Calculations with PW91, run in VASP 6.6.1, provide the volume per atom, band gap and density of the 12 crystals of space group P2/m in the table below. The calculations do not produce the mean atomic mass. It follows from the formula.

```
crystal	volume per atom (Å³)	band gap (eV)	mean atomic mass (u)	density (g/cm³)
TiSi3O8	8.67	1.175	21.68	4.150
ZrSi3O8	9.23	1.313	25.29	4.551
Si3GeO8	8.44	3.553	23.74	4.670
Si3SnO8	9.08	2.759	27.58	5.041
SiGe3O8	9.39	1.712	31.16	5.509
Cd4Te2SeS	25.49	0.000	101.98	6.645
Pb4Te2SeS	31.70	0.578	149.38	7.825
Cu3AuGe4	17.12	0.000	84.77	8.222
Cu3AuSb4	21.07	0.000	109.33	8.617
Cu3AuSn4	20.53	0.000	107.81	8.720
TiNb2Re	16.75	0.000	104.97	10.409
ZrW2Mo	17.13	0.000	138.71	13.449
```

The mean atomic mass and the volume per atom tend to rise together: a higher mean atomic mass usually comes with a larger volume per atom. Compare ZrW2Mo with Cd4Te2SeS: the mean atomic mass is 138.71 u for ZrW2Mo and 101.98 u for Cd4Te2SeS, while the volume per atom is 17.13 Å³ and 25.49 Å³. So the crystal with the higher mean atomic mass here has the smaller volume per atom.

The smallest volume per atom belongs to Si3GeO8 (8.44 Å³), the largest volume per atom to Pb4Te2SeS (31.70 Å³). If we average over the 5 crystals that contain oxygen, we obtain a volume per atom of 8.96 Å³. The remaining crystals give 21.40 Å³.